Band gaps across crystals that contain indium

For 10 crystals that contain indium, I give the band gaps below. These are calculated values, obtained with HSE06@PBE as implemented in GPAW 26.7.0. I used structures that had already been relaxed with PBEsol. I took the mean atomic mass from the formula, not from the calculations.

| crystal | structure | mean atomic mass (u) | band gap (eV) |
|---|---|---|---|
| AlGa2InO6 | Pm | 37.72 | 3.6 |
| Al2Ga5InN8 | I-4m2 | 39.34 | 3.0 |
| InAlN2 | I-42d | 42.45 | 2.5 |
| Al5InAs3P3 | Cm | 47.28 | 1.9 |
| NbInSn2O6 | P4/mmm | 54.11 | 2.7 |
| In2CdO4 | spinel | 58.01 | 2.5 |
| NaLiIn4Ag2S8 | C2 | 60.09 | 2.2 |
| Al2In2SbP3 | Cmm2 | 62.29 | 1.0 |
| InTlS2 | P6_3/mmc | 95.83 | 0.7 |
| GaInHgSe4 | Aem2 | 100.15 | 1.1 |

Of all entries, AlGa2InO6 shows the largest band gap, 3.6 eV. At the other end is InTlS2, with 0.7 eV. I see a tendency for a larger band gap to go with a lower mean atomic mass. It is not without exceptions. In2CdO4 and Al5InAs3P3 do not fit the tendency. With 2.5 eV against 1.9 eV, In2CdO4 has the larger band gap, while its mean atomic mass of 58.01 u is higher than the 47.28 u of Al5InAs3P3. Averaged over the 3 crystals that contain oxygen, the band gap is 2.9 eV, against 1.8 eV for the rest.